**Lattice parameter a, bulk modulus and formation energy for a set of crystals with the rock-salt structure**

This table holds 14 crystals with the rock-salt structure. For each one it gives the lattice parameter a, bulk modulus and formation energy, as calculated with LDA in SIESTA 5.4.2.

| crystal | a (Å) | bulk modulus (GPa) | formation energy (eV/atom) |
|---|---|---|---|
| BN | 3.470 | 410.49 | −0.157 |
| HfN | 4.464 | 302.79 | −2.442 |
| TiC | 4.270 | 284.07 | −0.998 |
| GaN | 4.206 | 254.56 | −0.560 |
| ZnO | 4.218 | 222.05 | −1.752 |
| CO | 3.894 | 209.15 | 1.994 |
| NbS | 4.973 | 193.66 | −0.894 |
| GaS | 5.174 | 78.19 | −0.583 |
| GeS | 5.340 | 76.05 | −0.437 |
| InAs | 5.640 | 75.77 | −0.098 |
| MgSe | 5.429 | 67.64 | −1.343 |
| SnS | 5.719 | 65.81 | −0.614 |
| GeTe | 5.923 | 60.26 | −0.088 |
| SnTe | 6.272 | 51.70 | −0.300 |

BN has the highest bulk modulus in the table, 410.49 GPa. SnTe has the lowest, 51.70 GPa. The lattice parameter a and the bulk modulus tend to move in opposite ways. A larger lattice parameter a usually comes with a lower bulk modulus. Among the departures from this tendency is HfN. Its lattice parameter a of 4.464 Å exceeds the 3.894 Å of CO, whereas its bulk modulus (302.79 GPa) is higher than the 209.15 GPa found for CO.